# Ionisation energy, minimum direct gap and electron affinity of films with (11-20) faces

We calculated the ionisation energy, minimum direct gap and electron affinity of 11 films with (11-20) faces with HSE03, using VASP 6.6.1, and the results are collected in the table. The structures used here were not relaxed with the same method. They had been relaxed earlier with PBE.

```json
[
  {"crystal": "CdZnS2(11-20)", "crystal structure": "R3m", "film": "4.0 Å", "ionisation energy (eV)": 6.626, "minimum direct gap (eV)": 3.208, "electron affinity (eV)": 3.4},
  {"crystal": "BeSe(11-20)", "crystal structure": "–", "film": "11 Å, Se at the surface", "ionisation energy (eV)": 6.528, "minimum direct gap (eV)": 3.816, "electron affinity (eV)": 2.7},
  {"crystal": "Cd2SeS(11-20)", "crystal structure": "–", "film": "8 Å, Se at the surface", "ionisation energy (eV)": 6.474, "minimum direct gap (eV)": 2.512, "electron affinity (eV)": 4.0},
  {"crystal": "Al5As2P3(11-20)", "crystal structure": "R3m", "film": "5.9 Å", "ionisation energy (eV)": 5.803, "minimum direct gap (eV)": 0.819, "electron affinity (eV)": 5.0},
  {"crystal": "MgSnN2(11-20)", "crystal structure": "P3m1", "film": "8.6 Å", "ionisation energy (eV)": 5.626, "minimum direct gap (eV)": 0.880, "electron affinity (eV)": 4.7},
  {"crystal": "In2PN(11-20)", "crystal structure": "P3m1", "film": "9.7 Å", "ionisation energy (eV)": 5.282, "minimum direct gap (eV)": 0.668, "electron affinity (eV)": 4.7},
  {"crystal": "LaAuO2(11-20)", "crystal structure": "R-3m", "film": "7.8 Å", "ionisation energy (eV)": 5.058, "minimum direct gap (eV)": 3.445, "electron affinity (eV)": 1.7},
  {"crystal": "GaInSb2(11-20)", "crystal structure": "P3m1", "film": "9.1 Å", "ionisation energy (eV)": 5.038, "minimum direct gap (eV)": 1.397, "electron affinity (eV)": 3.7},
  {"crystal": "TlBiSe2(11-20)", "crystal structure": "R-3m", "film": "8.6 Å", "ionisation energy (eV)": 5.035, "minimum direct gap (eV)": 1.798, "electron affinity (eV)": 3.4},
  {"crystal": "Pb5TeS4(11-20)", "crystal structure": "R-3m", "film": "8.6 Å", "ionisation energy (eV)": 4.982, "minimum direct gap (eV)": 1.746, "electron affinity (eV)": 3.3},
  {"crystal": "TiSiC2(11-20)", "crystal structure": "R3m", "film": "6.4 Å", "ionisation energy (eV)": 4.516, "minimum direct gap (eV)": 1.496, "electron affinity (eV)": 3.2}
]
```

The largest minimum direct gap in the table belongs to BeSe(11-20), at 3.816 eV, and the smallest to In2PN(11-20), at 0.668 eV. As a rule, though not a strict one, the crystals with a larger minimum direct gap are those with a smaller electron affinity. The tendency does not always hold. For Cd2SeS(11-20) the minimum direct gap is 2.512 eV, for TiSiC2(11-20) it is 1.496 eV. The electron affinity of Cd2SeS(11-20) is 4.0 eV, which is larger than the 3.2 eV of TiSiC2(11-20). Grouping by whether they contain selenium, we find a mean minimum direct gap of 2.709 eV for the 3 that do and 1.707 eV for those that do not.